## Computed energy above the bulk and minimum direct gap for sheets that contain selenium

The following table contains calculated energy above the bulk and minimum direct gap for 10 sheets that contain selenium. The calculations were done with vdW-DF-C09 in SIESTA 5.4.2.

```
crystal              form  energy above the bulk (J/m²)  minimum direct gap (eV)
ZrHf2Se6         2 layers                          0.43                     0.54
InSbTe2Se    single layer                          0.44                     0.69
ScSbTe2Se    single layer                          0.55                     1.05
Mo2Te3Se         2 layers                          0.48                     0.90
GeBi2Te2Se2  single layer                          0.44                     0.88
SnSeS            2 layers                          0.41                     0.70
ZrSeS            3 layers                          0.46                     0.99
Sb2Te2Se         2 layers                          0.50                     0.43
Sn3Se2S4     single layer                          0.36                     0.92
ZrHf2Se3S3       2 layers                          0.45                     0.68
```

In this table I see no clear relation between the minimum direct gap and the energy above the bulk. I obtain the largest minimum direct gap for ScSbTe2Se, with 1.05 eV, and the smallest for Sb2Te2Se, with 0.43 eV.